Computed densities for a set of crystals that contain cobalt

The entries of the following table give the densities of 6 crystals that contain cobalt, as computed with SevenNet-l3i5 in SevenNet. The mean atomic mass given in the table is not a calculated result but follows directly from the chemical formula.

```
crystal,structure,mean atomic mass (u),density (g/cm³)
Ti4Al3CoCu8,P4/mmm,52.5,6.375
CaCo2As2,I4/mmm,61.6,6.138
Co5Ru,P-3m1,66.0,9.406
AlCo2Mo,Heusler,60.2,7.858
AlCo2Pt,Pmmm,85.0,11.072
CoNiSi4,I4_1/amd,38.3,4.911
```

At 11.072 g/cm³, the density of AlCo2Pt is highest among these crystals, and at 4.911 g/cm³, that of CoNiSi4 is lowest. Sorting the crystals by mean atomic mass reveals a general tendency for the density to be higher where the mean atomic mass is higher. The trend does not hold for every pair. For CaCo2As2 the mean atomic mass is 61.6 u, higher than the 52.5 u of Ti4Al3CoCu8, but the density of CaCo2As2 is 6.138 g/cm³, which is lower than the 6.375 g/cm³ found for Ti4Al3CoCu8. CaCo2As2 is less dense than Ti4Al3CoCu8 even though its atoms are heavier. The reason is that they take up more room, with a volume per atom of 16.7 Å³ against 13.7 Å³. Since density is the mean atomic mass divided by the volume per atom, the extra room more than offsets the extra mass.